### Calculated density and mean nearest-neighbour distance for crystals that contain tellurium

This table covers 15 crystals that contain tellurium. Its columns give the density and mean nearest-neighbour distance. The numbers come from r2SCAN calculations run in VASP 6.6.1. The mean atomic mass is not a calculated result. It follows directly from the chemical formula.

```
crystal             density (g/cm³)  mean nearest-neighbour distance (Å)  mean atomic mass (u)
AlAgTeS (Pmm2)                 4.80                                 2.54                    74
CdSn2Pb2Te5 (P4mm)             7.34                                 3.11                   140
Zn2Cd2SnTe5 (Cm)               5.49                                 2.74                   111
GaInTe2 (I4/mcm)               5.91                                 2.84                   110
CdHg5Te6 (P31m)                7.32                                 2.85                   157
Cd3TeS2 (I-4m2)                5.15                                 2.61                    88
V3Te4 (P6_3/m)                 6.70                                 2.66                    95
Te3Se5 (Pm-3m)                 6.22                                 2.96                    97
In2TeS4 (I4/m)                 4.32                                 2.53                    69
Cd3Hg3Te5S (Pmmm)              8.24                                 2.93                   134
Ge3SnTe2Se2 (Pmmm)             6.03                                 2.92                    94
Cd3HgTe3Se (Cm)                6.15                                 2.76                   125
ZrSnTeS3 (P1)                  3.64                                 2.47                    72
In2TeO (R-3m)                  7.26                                 2.68                    93
Hg3Te2S (P-3m1)                9.51                                 2.92                   148
```

The mean atomic mass and the mean nearest-neighbour distance tend to move together. Where the mean atomic mass is higher, the mean nearest-neighbour distance is usually larger too. A few crystals may not follow this. Take Zn2Cd2SnTe5 and Ge3SnTe2Se2 as a counterexample. Their mean atomic mass values are 111 u and 94 u. Their mean nearest-neighbour distance values are 2.74 Å and 2.92 Å. So Zn2Cd2SnTe5 has the higher mean atomic mass, but its mean nearest-neighbour distance is smaller. The mean nearest-neighbour distance is largest for CdSn2Pb2Te5. Its value is 3.11 Å. The mean nearest-neighbour distance is smallest for ZrSnTeS3. Its value is 2.47 Å.